I calculated the maximum gap near the Fermi level and maximum atomic spin moment of 11 point defects in crystals that contain gallium with PBE, using Quantum ESPRESSO, and the values are collected below.

```
crystal      crystal structure                                      defect  max. gap near the Fermi level (eV)  max. spin moment of an atom (μB)
GaInO3                      Cm                                     16.7% N                                 0.5                              0.49
AlGaS3                    C2/m                                    16.7% Ge                                 0.9                              0.14
TiGa2O5                   C2/c                Ga vacancy, cell of 31 atoms                                 1.9                              0.49
Al3GaO6                     R3                Ga vacancy, cell of 39 atoms                                 4.3                              0.42
LaYAlGaO6                   R3                 Y vacancy, cell of 39 atoms                                 4.4                              0.31
ScGaO3                     R3c                                     16.7% N                                 1.9                              0.60
Y2AlGa2InN6                 P1   Y vacancy (site 1 of 2), cell of 35 atoms                                 1.3                              0.54
Al5GaN6                     Cm                                     5.56% C                                 2.8                              0.34
Al2Ga2GeO8                  Cm  Al vacancy (4-fold site), cell of 25 atoms                                 2.5                              0.50
GaAlN2                      Cm   N vacancy (site 5 of 6), cell of 35 atoms                                 2.3                              0.06
GaIn3O6                     R3                  Cd-doped, cell of 40 atoms                                 0.9                              0.11
```

I find no clear link between the maximum atomic spin moment and the maximum gap near the Fermi level in this set. Of all entries, ScGaO3 with 16.7% N shows the largest maximum atomic spin moment, at 0.60 μB, while the smallest maximum atomic spin moment belongs to the N vacancy in GaAlN2, at 0.06 μB.